### Calculated minimum direct gap and effective electron mass for crystals that contain indium

The table below gives the minimum direct gap and effective electron mass of 10 crystals that contain indium, calculated with PBE in CP2K. Keep in mind that the structures were not relaxed with the same method: the relaxation was done with PBEsol.

| crystal | minimum direct gap (eV) | electron mass (mₑ) |
|---|---|---|
| ScAl2InO6 (Cm) | 3.5 | 0.39 |
| InF3 (Pnma) | 3.2 | 0.37 |
| LuAlIn2O6 (R3) | 2.6 | 0.28 |
| ScAlIn2N4 (R3m) | 1.7 | 0.38 |
| Ga5InN6 (Cm) | 1.3 | 0.14 |
| Al2GaInP4 (P3m1) | 1.2 | 0.16 |
| Y4InN5 (R-3m) | 1.1 | 0.31 |
| In2SnO5 (Pnma) | 1.1 | 0.20 |
| Sc2GaInSe6 (R3) | 0.5 | 0.44 |
| Sc3AlInN5 (I4mm) | 0.4 | 0.25 |

If we sort the table by minimum direct gap, ScAl2InO6 comes out on top with 3.5 eV and Sc3AlInN5 at the bottom with 0.4 eV. The effective electron mass and the minimum direct gap of these crystals do not follow each other in any clear way. Averaged over the 3 crystals that contain oxygen, the minimum direct gap is 2.4 eV, compared with 1.3 eV for the remaining ones.